**Band gap and density of crystals that contain chlorine**

This table contains 13 crystals that contain chlorine with their band gap and density, calculated with r2SCAN in the unnamed plane-wave code. Unlike the other columns, mean atomic mass does not come from the calculations but from the formula.

```
crystal                     band gap (eV)  mean atomic mass (u)  density (g/cm³)
KCl (CsCl type)                      5.81                    37              2.3
Rb2ClF (R-3m)                        5.49                    56              3.3
CsCl (rock salt)                     5.48                    84              3.3
KCl (NiAs type)                      5.76                    37              2.0
ZnTlCl3 (cubic perovskite)           2.29                    75              5.3
AuCl (CsCl type)                     0.00                   116              9.8
NaCl (zinc blende)                   5.55                    29              1.6
NaCl (NiAs type)                     5.86                    29              2.2
KCl (P6_3/mmc)                       5.35                    37              1.6
LiCl (rock salt)                     7.29                    21              2.1
AgCl (P6_3/mmc)                      1.81                    72              4.7
KSrCl3 (cubic perovskite)            5.19                    47              2.2
NaSnCl3 (cubic perovskite)           0.95                    50              2.4
```

Density and mean atomic mass tend to rise together across the table. NaCl (NiAs type) and KCl (NiAs type) do not follow this tendency. The density of NaCl (NiAs type) is higher (2.2 g/cm³ vs. 2.0 g/cm³), yet its mean atomic mass is lower than that of KCl (NiAs type) (29 u vs. 37 u).

KCl (NiAs type) is less dense than NaCl (NiAs type) even though its atoms are heavier. The reason is that they take up more room: 31.1 Å³ per atom against 22.1 Å³. The tendency also fails for LiCl relative to KCl (P6_3/mmc). With density values of 2.1 g/cm³ and 1.6 g/cm³, LiCl has the higher density, whereas its mean atomic mass of 21 u is lower than the value of 37 u for KCl (P6_3/mmc). The lower density of KCl (P6_3/mmc) relative to LiCl, despite heavier atoms, follows from its larger volume per atom (38.6 Å³ against 16.7 Å³).